For 16 point defects in crystals that contain selenium I calculated the distance to the site's neighbours, density of states near the Fermi level and change in volume per atom with PBEsol, using the unnamed plane-wave code, and collected the results below.

| crystal | crystal structure | defect | mean distance to neighbours (Å) | DOS within 0.4 eV of the Fermi level (states/eV per atom) | change in volume (%) |
|---|---|---|---|---|---|
| KNi2Se2 | I4/mmm | Mn-doped, cell of 25 atoms | 2.3952 | 1.0 | 1.204 |
| Ti5Se4 | I4/m | Br-doped, cell of 27 atoms | 2.6420 | 0.7 | -0.049 |
| Ni3Se4 | C2/m | 12.5% S | 2.3467 | 0.6 | -1.886 |
| Ti3Se4 | P6_3/m | I-doped, cell of 28 atoms | 2.7852 | 0.6 | 1.163 |
| La2SeS | P4/mmm | Te-doped, cell of 32 atoms | 3.1355 | 0.6 | 1.928 |
| PdSe2 | Pa-3 | 6.25% Sb | 2.6285 | 0.5 | 1.074 |
| Cu3SbSe4 | I-42m | Hf-doped, cell of 32 atoms | 2.5327 | 0.4 | -0.664 |
| Ag4TeSe5 | I4/m | Bi-doped, cell of 30 atoms | 2.9218 | 0.4 | 1.889 |
| PtTeSe | Cm | Sb-doped, cell of 27 atoms | 2.6654 | 0.3 | 0.021 |
| Cr4InCuSe8 | F-43m | Cl-doped, cell of 28 atoms | 2.6070 | 0.3 | 0.773 |
| Cu2GeSe2S | Imm2 | Ga-doped, cell of 30 atoms | 2.3867 | 0.3 | -0.432 |
| Cd3SeS2 | P-3m1 | 12.5% Bi | 2.9028 | 0.2 | 3.876 |
| Sn4TeSe2S5 | Cm | Bi-doped, cell of 24 atoms | 2.9333 | 0.2 | 3.259 |
| Mg4CdTe4Se | R-3m | Bi-doped, cell of 30 atoms | 3.0297 | 0.2 | 0.535 |
| CdCu2SnTe2Se2 | Fmm2 | Ag-doped, cell of 32 atoms | 2.6523 | 0.2 | 1.421 |
| ScInSe2 | R3m | As-doped, cell of 52 atoms | 2.7331 | 0.1 | -0.395 |

Cd3SeS2 with 12.5% Bi has the largest change in volume per atom in the table at 3.876 %, and Ni3Se4 with 12.5% S the smallest at -1.886 %. As a rule, though with exceptions, the distance to the site's neighbours is larger where the change in volume per atom is larger. This does not hold for Mn-doped KNi2Se2 and As-doped ScInSe2, though: the change in volume per atom of Mn-doped KNi2Se2 is larger (1.204 % compared with -0.395 %), yet its distance to the site's neighbours is smaller than that of As-doped ScInSe2 (2.3952 Å compared with 2.7331 Å). A further exception: Ag-doped CdCu2SnTe2Se2 has a larger change in volume per atom than Bi-doped Mg4CdTe4Se (1.421 % and 0.535 %), and still its distance to the site's neighbours of 2.6523 Å is smaller than the 3.0297 Å of Bi-doped Mg4CdTe4Se.